A table of band gaps for crystals that contain oxygen

The band gaps given below for 9 crystals that contain oxygen come from calculations with r2SCAN in VASP 6.6.1. Each structure was first relaxed with PBEsol, and these calculations started from the result. The mean atomic mass is not a result of the calculations but follows directly from the formula.

```
crystal,structure,mean atomic mass (u),band gap (eV)
ZrNbSi2O8,I-4m2,30.69,0.000
Mg4ZrTiO8,C2/m,26.02,3.414
TiO2,fluorite,26.62,1.555
Sr2TaBiO6,R-3,66.12,2.763
Cr3WO8,Cmmm,38.98,0.000
La2Sn2O7,Fd-3m,57.02,3.536
Y2CuO4,I4/mmm,43.62,0.000
CrPO5,P4/n,23.28,1.584
NbPbO3,I4/m,69.62,0.000
```

Across this set, knowing the mean atomic mass of a crystal says little about its band gap.